For 7 crystals of space group P3m1, the densities of states at the Fermi level were calculated with PBE in FLEUR MaX-R8.1. The values are collected in the following table. The mean atomic mass requires no calculation, since it is determined by the formula alone.

```json
[
  {"crystal": "SiSn3", "DOS at the Fermi level (states/eV per atom)": 0.074, "mean atomic mass (u)": 96.05},
  {"crystal": "TiWN2", "DOS at the Fermi level (states/eV per atom)": 0.577, "mean atomic mass (u)": 64.93},
  {"crystal": "SiSn", "DOS at the Fermi level (states/eV per atom)": 0.184, "mean atomic mass (u)": 73.40},
  {"crystal": "GeSn3", "DOS at the Fermi level (states/eV per atom)": 0.084, "mean atomic mass (u)": 107.19},
  {"crystal": "VWN2", "DOS at the Fermi level (states/eV per atom)": 0.361, "mean atomic mass (u)": 65.70},
  {"crystal": "WMoN2", "DOS at the Fermi level (states/eV per atom)": 0.334, "mean atomic mass (u)": 76.95},
  {"crystal": "Sn3C", "DOS at the Fermi level (states/eV per atom)": 0.559, "mean atomic mass (u)": 92.04}
]
```

The highest density of states at the Fermi level in the table belongs to TiWN2 (0.577 states/eV per atom), the lowest to SiSn3 (0.074 states/eV per atom). A crystal with a higher density of states at the Fermi level usually has a lower mean atomic mass, with some exceptions. One counterexample is Sn3C, whose density of states at the Fermi level of 0.559 states/eV per atom is higher than that of SiSn (0.184 states/eV per atom). Its mean atomic mass of 92.04 u is nevertheless higher than the 73.40 u found for SiSn. The 4 crystals that contain tin have a mean density of states at the Fermi level of 0.225 states/eV per atom, while the others average 0.424 states/eV per atom.